## Calculated values of Fermi velocity and phonon-limited resistivity at 300 K for crystals that contain molybdenum

The following table gives calculated values of the Fermi velocity and phonon-limited resistivity at 300 K for 9 crystals that contain molybdenum. All calculations were carried out with r2SCAN in the unnamed code.

| crystal | structure | mean Fermi velocity (×10⁵ m/s) | resistivity from phonons at 300 K (μΩ cm) |
|---|---|---|---|
| Nb3Mo | Fm-3m | 5.89 | 11.5 |
| WMo | P4/nmm | 5.56 | 6.4 |
| Ta3Mo | P4/mmm | 5.56 | 13.1 |
| WMo | CsCl type | 6.58 | 6.2 |
| Ta2Mo | I4/mmm | 4.96 | 13.2 |
| TaWMo | I4mm | 8.24 | 4.0 |
| NbMoN2 | Pmm2 | 4.67 | 21.1 |
| TiMoC2 | P-3m1 | 3.51 | 69.6 |
| AgMo3 | Cu3Au type | 6.88 | 12.1 |

As a tendency, the Fermi velocity decreased across the table as the phonon-limited resistivity at 300 K increased. This did not hold for AgMo3 and WMo (P4/nmm). The phonon-limited resistivity at 300 K of AgMo3 was higher (12.1 μΩ cm against 6.4 μΩ cm), while its Fermi velocity was higher (6.88 ×10⁵ m/s against 5.56 ×10⁵ m/s). Averaged over the 3 crystals that contain tungsten, the Fermi velocity came to 6.79 ×10⁵ m/s, against 5.25 ×10⁵ m/s for the remaining crystals.